**Comparing change in volume per atom and distance to the site's neighbours in point defects in crystals that contain tin**

What the table holds is the change in volume per atom and distance to the site's neighbours of 17 point defects in crystals that contain tin, and every value comes from a CHGNet 0.3.0 calculation run in the chgnet package.

```
crystal       crystal structure                      defect  change in volume (%)  mean distance to neighbours (Å)
AuSn                  NiAs type                      25% Pd                  -4.0                           2.8655
Cu2ZnSnS4                   I-4  Ru-doped, cell of 32 atoms                  -2.4                           2.2372
Mg4Si2GeSnN8                 P1   B-doped, cell of 32 atoms                  -2.3                           1.6429
SrGaSnH                    P3m1   P-doped, cell of 36 atoms                  -1.4                           2.4628
Si3Sn                      Pmma                    12.5% Ga                  -1.1                           2.6355
GdPt2Sn                P6_3/mmc                    12.5% Al                  -1.0                           2.6490
Si5Sn                     P-3m1                      2.5% P                  -0.1                           2.3947
SnO2                       Pa-3  In-doped, cell of 24 atoms                   0.1                           2.1923
Si3Ge2SnN8                   Pm  Cr-doped, cell of 28 atoms                   0.1                           1.8523
Si11Sn                    P-4m2  Sb-doped, cell of 48 atoms                   0.2                           2.6504
TiFe2Sn                 Heusler  In-doped, cell of 32 atoms                   0.3                           2.6465
LiMgPdSn                  F-43m                    12.5% In                   0.9                           2.8152
ZnAl6SnN8                    Pm   C-doped, cell of 32 atoms                   0.9                           1.9890
ZrSn3O8                    Immm  In-doped, cell of 24 atoms                   0.9                           2.1726
ZnSnO3                      R-3                    12.5% In                   2.0                           2.2253
Si4GeSnC2                    Pm  Bi-doped, cell of 32 atoms                   2.5                           2.3666
TiPtSn             half-Heusler  La-doped, cell of 24 atoms                   4.0                           2.8842
```

Of all the crystals here, La-doped TiPtSn gives the largest change in volume per atom, 4.0 %, and AuSn with 25% Pd the smallest change in volume per atom, -4.0 %. As for change in volume per atom and distance to the site's neighbours, I can't see a clear link between them in these numbers.